For 8 sheets that contain nitrogen, the band gap and electron affinity were calculated with PBE+D3(BJ), using GPAW, and are listed in the table.

\begin{tabular}{lrrr}
\hline
crystal & form & band gap (eV) & electron affinity (eV) \\
\hline
B4PN3 & 2 layers & 2.8 & 3.189 \\
In2NCl & single layer & 1.0 & 4.558 \\
BiAsN2F2 & single layer & 2.3 & 3.697 \\
GaN & single layer & 1.9 & 3.418 \\
ZrSnN2Cl2 & 2 layers & 1.4 & 5.682 \\
ZrHf3N4Cl4 & 2 layers & 2.1 & 4.443 \\
ZrBrN & parallel, Br over N & 1.6 & 4.614 \\
HfBrN & single layer & 2.1 & 3.962 \\
\hline
\end{tabular}

The largest electron affinity in the table belongs to ZrSnN2Cl2, at 5.682 eV, and the smallest to B4PN3, at 3.189 eV. In most cases, a crystal whose electron affinity is larger has a smaller band gap. One exception is ZrHf3N4Cl4. Its electron affinity of 4.443 eV is larger than the 3.418 eV of GaN, but its band gap, 2.1 eV, is larger than that of GaN, 1.9 eV. On average, the electron affinity is 4.913 eV for the 3 crystals that contain zirconium, and 3.765 eV for the rest.